VASP 6.6.1 calculations at the PBEsol level gave the density of states near the Fermi level, change in volume per atom and distance to the site's neighbours of the 14 point defects in crystals that contain niobium listed here.

| crystal | crystal structure | defect | DOS within 0.4 eV of the Fermi level (states/eV per atom) | change in volume (%) | mean distance to neighbours (Å) |
|---|---|---|---|---|---|
| Nb3Ga | Pm-3n | 25% Al | 1.250 | 0.27 | 2.8669 |
| Nb2CrCo3 | P6_3/mmc | 25% Zn | 1.219 | 0.50 | 2.4031 |
| NbMnSi | P-62m | 16.7% Ga | 0.781 | 0.88 | 2.4840 |
| Nb2SnC | P6_3/mmc | As-doped, cell of 32 atoms | 0.473 | -1.21 | 3.0434 |
| NbC | rock salt | 25% Si | 0.440 | 12.58 | 2.3137 |
| Nb6C5 | C2/m | 6.67% O | 0.384 | -0.25 | 2.2656 |
| Ti4Nb2C3N3 | Pm | 12.5% W | 0.345 | 0.28 | 2.1503 |
| Nb3MoN4 | P-6m2 | 25% C | 0.331 | 1.06 | 2.1697 |
| TaNb4N5 | Amm2 | 20% F | 0.312 | 19.43 | 2.5724 |
| NbSi2 | P6_422 | Zr-doped, cell of 27 atoms | 0.305 | 1.31 | 2.7362 |
| TaNb5As3P3 | Cm | 11.1% Si | 0.285 | -0.24 | 2.5896 |
| TaNb3As2P2 | Cm | 25% S | 0.276 | -0.33 | 2.5246 |
| HfTaNb2N4 | P3m1 | O-doped, cell of 32 atoms | 0.248 | 0.17 | 2.2405 |
| Ta2NbN3 | P3 | 8.33% Sb | 0.143 | 2.19 | 2.3069 |

Across these entries, distance to the site's neighbours and density of states near the Fermi level vary without a clear connection. The density of states near the Fermi level averages 0.253 states/eV per atom over the 5 crystals that contain tantalum and 0.614 states/eV per atom over all others.